Calculations with PBEsol in the unnamed plane-wave code provide the elastic constant C12, Debye temperature, formation energy and minimum optical phonon frequency of the 12 crystals of three elements gathered in the table below.

<table>
<tr><th>crystal</th><th>C12 (GPa)</th><th>elastic Debye temperature (K)</th><th>formation energy (eV/atom)</th><th>min. optical phonon at Γ (cm⁻¹)</th></tr>
<tr><td>W3MoN4 (P-6m2)</td><td>205</td><td>527.5</td><td>-0.347</td><td>69</td></tr>
<tr><td>Ti3Rh2Mo (P4/mmm)</td><td>197</td><td>362.3</td><td>-0.614</td><td>89</td></tr>
<tr><td>MgZrN2 (P3m1)</td><td>123</td><td>533.9</td><td>-1.389</td><td>153</td></tr>
<tr><td>Ti3Co4Pt (R-3m)</td><td>185</td><td>382.8</td><td>-0.485</td><td>109</td></tr>
<tr><td>ThNiSn (half-Heusler)</td><td>48</td><td>268.8</td><td>-0.704</td><td>148</td></tr>
<tr><td>CdSn4S5 (I4)</td><td>42</td><td>248.8</td><td>-0.477</td><td>11</td></tr>
<tr><td>NbNi4P2 (P4_2/mnm)</td><td>165</td><td>514.4</td><td>-0.725</td><td>127</td></tr>
<tr><td>Ti2Pb2O5 (P4/mmm)</td><td>141</td><td>370.1</td><td>-2.114</td><td>-153</td></tr>
<tr><td>Ta2WN3 (P-6m2)</td><td>203</td><td>556.3</td><td>-0.964</td><td>118</td></tr>
<tr><td>Ir3Sn2S2 (R-3m)</td><td>102</td><td>302.2</td><td>-0.311</td><td>-35</td></tr>
<tr><td>LiNiO2 (R-3m)</td><td>163</td><td>455.5</td><td>-1.105</td><td>-226</td></tr>
<tr><td>ThSbTe (P4/nmm)</td><td>76</td><td>210.6</td><td>-1.066</td><td>53</td></tr>
</table>

The elastic constant C12 and the Debye temperature tend to go together: where the elastic constant C12 is higher, the Debye temperature is mostly higher as well. Compare Ti3Rh2Mo and MgZrN2. Although the elastic constant C12 of Ti3Rh2Mo is higher (197 GPa against 123 GPa), its Debye temperature (362.3 K) is lower than the 533.9 K of MgZrN2. The 3 crystals that contain nitrogen have a mean Debye temperature of 539.2 K, whereas the others average 346.2 K.

In the table of phonon frequencies that follows, a negative entry stands for an imaginary frequency, and its presence indicates that the structure is not stable in the form considered here.